The following values of elastic constant C44, mean nearest-neighbour distance and elastic constant C12 were calculated for 9 crystals of space group P-43m with PBEsol, using the unnamed plane-wave code.

```
crystal,C44 (GPa),mean nearest-neighbour distance (Å),C12 (GPa)
Al4PN3,112.1,1.992,121
Ga4PN3,107.0,2.032,112
In4PN3,57.4,2.232,92
Ga4Sb3P,42.6,2.502,41
Sn5C3,40.4,2.320,71
Zn3CdS4,40.0,2.353,62
Zn3CdTe4,27.8,2.657,39
ZnCd3Se4,25.5,2.523,48
Au4SO,2.7,2.083,99
```

In most cases, a larger mean nearest-neighbour distance goes with a lower elastic constant C12. The tendency does not hold for ZnCd3Se4 and Ga4Sb3P. The mean nearest-neighbour distance of ZnCd3Se4 is larger, 2.523 Å against 2.502 Å, but its elastic constant C12, 48 GPa, is higher than that of Ga4Sb3P, 41 GPa.

At 2.657 Å, the mean nearest-neighbour distance of Zn3CdTe4 is the largest in the set. That of Al4PN3, 1.992 Å, is the smallest. In the series Al4PN3 1.992 Å, Ga4PN3 2.032 Å, In4PN3 2.232 Å, one element is replaced by the next one down its group, and the mean nearest-neighbour distance rises at each step.